For 12 films with (11-20) faces, the work function and density of states near the Fermi level were calculated with PBEsol, using SIESTA 5.4.2. The values are given in the table below. The structures used here were obtained beforehand by relaxation with LDA.

```
crystal            crystal structure   film  work function (eV)  DOS within 0.2 eV of the Fermi level (states/eV per atom)
NbN(11-20)                   WC type  8.8 Å                 3.8                                                      0.527
MnBi(11-20)                NiAs type  8.3 Å                 4.0                                                      0.566
CoPt(11-20)                     R-3m  5.3 Å                 4.8                                                      1.253
SiGe2C(11-20)                    R3m  5.3 Å                 4.8                                                      0.388
WMo2C3(11-20)                  P-6m2  8.6 Å                 4.2                                                      0.413
SrCuAgSi(11-20)                  R3m  6.3 Å                 1.9                                                      0.442
HfWN2(11-20)                   P-6m2  7.3 Å                 3.9                                                      0.537
Ni2PdPtSi2(11-20)               P3m1  7.7 Å                 4.8                                                      0.511
NiPt(11-20)                     R-3m  9.3 Å                 4.6                                                      1.559
NbAlN2(11-20)                  P-3m1  4.3 Å                 3.7                                                      0.415
Ti2CN(11-20)                    R-3m  6.0 Å                 3.4                                                      0.539
Co2NiSi6(11-20)                P-3m1  7.5 Å                 4.9                                                      0.515
```

NiPt(11-20) is found to have the highest density of states near the Fermi level in the table (1.559 states/eV per atom), while SiGe2C(11-20) has the lowest (0.388 states/eV per atom). In this set of crystals, the work function shows no clear dependence on the density of states near the Fermi level.